The calculated mean nearest-neighbour distance, formation energy and effective electron mass of a set of crystals of space group P-3m1

The table below lists the mean nearest-neighbour distance, formation energy and effective electron mass of 11 crystals of space group P-3m1, all calculated with PBEsol in VASP 6.6.1.

| crystal | mean nearest-neighbour distance (Å) | formation energy (eV/atom) | electron mass (mₑ) |
|---|---|---|---|
| Ba2SrZrTi2O9 | 2.14 | -3.31 | 0.591 |
| KTlBr2 | 3.28 | -1.35 | 0.374 |
| KTlCl2 | 3.14 | -1.45 | 0.436 |
| Ba2MgS3 | 2.93 | -1.82 | 0.432 |
| Y2O3 | 2.26 | -3.65 | 0.777 |
| Li2GaRhO4 | 1.83 | -1.50 | 0.397 |
| Cs2PtC2 | 2.21 | -0.05 | 0.311 |
| Cs4PdPtC4 | 2.21 | 0.00 | 0.387 |
| LuYAl2O6 | 1.92 | -3.41 | 0.379 |
| Al2GaF9 | 1.81 | -3.25 | 0.563 |
| YGaIn4N6 | 2.30 | -0.21 | 0.104 |

On the whole, crystals with a larger effective electron mass have a lower formation energy, though the rule is not strict. The trend is not without exceptions. The effective electron mass of KTlCl2 is larger than that of LuYAl2O6, 0.436 mₑ compared with 0.379 mₑ, but the formation energy of KTlCl2 is higher: -1.45 eV/atom against -3.41 eV/atom. Of all the crystals here, Cs4PdPtC4 has the highest formation energy, at 0.00 eV/atom, and Y2O3 the lowest formation energy, at -3.65 eV/atom. With an effective electron mass of 0.374 mₑ, KTlBr2 nearly matches LuYAl2O6 at 0.379 mₑ, yet the two part company on formation energy, with -1.35 eV/atom and -3.41 eV/atom. A mean formation energy of -2.97 eV/atom for the 4 crystals that contain oxygen compares with -1.16 eV/atom for all the others.